Here are 10 films with (11-20) faces. We calculated their ionisation energy, electron affinity and band gap with PBE, using VASP.

| crystal | crystal structure | film | ionisation energy (eV) | electron affinity (eV) | band gap (eV) |
|---|---|---|---|---|---|
| Cs3HBr2(11-20) | P-6m2 | 4.9 Å | 3.88 | 1.19 | 2.7 |
| KYF4(11-20) | R-3m | 8.1 Å | 7.62 | 1.24 | 6.4 |
| CsRbI2(11-20) | R-3m | 10.8 Å | 5.22 | 1.79 | 3.4 |
| AlN(11-20) | P6_3/mmc | 8.3 Å | 4.76 | 2.78 | 2.0 |
| NaBiS2(11-20) | R-3m | 8.1 Å | 4.85 | 2.95 | 1.9 |
| Ge(11-20) | P6_3/mmc | 6.1 Å, H-capped | 4.97 | 3.09 | 1.9 |
| SiGe(11-20) | wurtzite | 9.9 Å, H-capped | 4.62 | 3.26 | 1.4 |
| MgZnSeS(11-20) | R3m | 6.0 Å | 5.98 | 3.52 | 2.5 |
| Al2CS(11-20) | R-3m | 6.4 Å | 4.69 | 4.23 | 0.5 |
| GaP(11-20) | wurtzite | 5.8 Å | 5.67 | 4.52 | 1.2 |

The electron affinity runs from 1.19 eV for Cs3HBr2(11-20) up to 4.52 eV for GaP(11-20). The band gap and the electron affinity mostly pull in opposite directions. The crystals with the larger band gap tend to have the smaller electron affinity. But look at MgZnSeS(11-20) and NaBiS2(11-20). MgZnSeS(11-20) has the larger band gap, 2.5 eV against 1.9 eV. Yet its electron affinity is larger: 3.52 eV against 2.95 eV. Split the table. The 3 crystals that contain sulfur have a mean electron affinity of 3.57 eV. The others have 2.55 eV.